Calculated values of formation energy and volume per atom across crystals that contain tin

For 9 crystals that contain tin, we report the formation energy and volume per atom as obtained from calculations with RPBE, run in VASP 6.6.1.

```
crystal	structure	formation energy (eV/atom)	volume per atom (Å³)
ZrHfGeSnO8	I-4	-2.33	11.486
ZrHfSn2O6	P4/mmm	-2.23	14.626
ZrSnO3	cubic perovskite	-2.18	14.814
HfTiSn2O6	P4/mmm	-2.14	13.560
Ni3SnPbS2	R-3m	-0.29	18.395
CuPdSn2	Pnnm	-0.25	20.538
NiCuSn2	Pnnm	-0.11	18.798
CuAgSn2	Pnnm	0.05	22.397
Si3Sn5	P-43m	0.15	30.903
```

The volume per atom is largest for Si3Sn5, with 30.903 Å³, and smallest for ZrHfGeSnO8, with 11.486 Å³. The volumes per atom and formation energies in the table broadly rise together, so that a crystal with a larger volume per atom usually also has a higher formation energy. Set against HfTiSn2O6, ZrHfSn2O6 breaks the pattern: with 14.626 Å³ its volume per atom is larger than the 13.560 Å³ of HfTiSn2O6, but with −2.23 eV/atom its formation energy is lower than the −2.14 eV/atom of HfTiSn2O6. The mean volume per atom is 13.622 Å³ among the 4 crystals that contain oxygen and 22.206 Å³ among the rest.